### Calculated elastic constant C12 and mean nearest-neighbour distance for crystals that contain chlorine

Using SevenNet at the SevenNet-0+D3(BJ) level, we have calculated the elastic constant C12 and mean nearest-neighbour distance of 9 crystals that contain chlorine, and the table below sets them side by side.

| crystal | structure | C12 (GPa) | mean nearest-neighbour distance (Å) |
|---|---|---|---|
| Hg2ICl | I4mm | 16.77 | 2.59 |
| Sc2Br3Cl3 | R3 | 10.77 | 2.55 |
| Ca3Ga2Cl2O5 | I4/mmm | 122.19 | 2.22 |
| NbSbN2Cl2 | R3m | 59.31 | 2.32 |
| CdCl2 | CdI2 type | 18.89 | 2.66 |
| KCl | rock salt | 7.15 | 3.13 |
| Ca2NCl | P-3m1 | 48.38 | 2.56 |
| LuTlAsCl | R3m | 25.70 | 2.83 |
| CuAgCl2 | P-4m2 | 33.08 | 2.38 |

The elastic constant C12 is highest for Ca3Ga2Cl2O5, where it reaches 122.19 GPa, and lowest for KCl, where it comes to 7.15 GPa. The table suggests that the elastic constant C12 generally runs against the mean nearest-neighbour distance: crystals whose mean nearest-neighbour distance is larger mostly have an elastic constant C12 that is lower. Looking closely, LuTlAsCl and Sc2Br3Cl3 do not fit the pattern. The mean nearest-neighbour distance is 2.83 Å for LuTlAsCl and 2.55 Å for Sc2Br3Cl3, while the elastic constant C12 is 25.70 GPa for LuTlAsCl and 10.77 GPa for Sc2Br3Cl3, so the elastic constant C12 of LuTlAsCl is higher.